Calculated values of the band gap, shear modulus, bulk modulus and transverse speed of sound follow for 15 crystals of space group Imm2. The method is PBEsol, and the program is the unnamed code.

| crystal | band gap (eV) | shear modulus (GPa) | bulk modulus (GPa) | transverse speed of sound (km/s) |
|---|---|---|---|---|
| LiIn2BiSeS | 0.00 | 13 | 33.2 | 1.55 |
| GeSn2Pb2 | 0.00 | 16 | 38.3 | 1.51 |
| GaIn2Sb3 | 0.00 | 23 | 45.3 | 2.02 |
| In5Sb2As3 | 0.00 | 24 | 49.5 | 2.05 |
| Cd3TeSeS | 0.44 | 15 | 50.6 | 1.66 |
| Mg2Zn2CdSe5 | 1.36 | 19 | 54.6 | 2.04 |
| Al3Sb2As | 0.96 | 32 | 58.9 | 2.78 |
| AlGaBSb3 | 0.00 | 36 | 64.1 | 2.63 |
| Al2Ga2InAs5 | 0.65 | 37 | 67.3 | 2.80 |
| Cu2GeSe2S | 0.00 | 29 | 74.7 | 2.32 |
| Be4HgSe4S | 1.62 | 41 | 75.5 | 2.79 |
| TiVGe2 | 0.00 | 37 | 142.8 | 2.33 |
| W4Si7Ge | 0.00 | 194 | 226.9 | 4.35 |
| ZrNb2CN2 | 0.00 | 171 | 294.6 | 4.66 |
| VWN2 | 0.00 | 251 | 385.7 | 4.61 |

The transverse speed of sound and the shear modulus tend to rise together. Compare Al3Sb2As with TiVGe2: the transverse speed of sound is 2.78 km/s and 2.33 km/s, so Al3Sb2As has the higher transverse speed of sound. The shear modulus of Al3Sb2As (32 GPa) is nevertheless lower than that of TiVGe2 (37 GPa). In the table, ZrNb2CN2 has the highest transverse speed of sound, at 4.66 km/s, and GeSn2Pb2 has the lowest transverse speed of sound, at 1.51 km/s.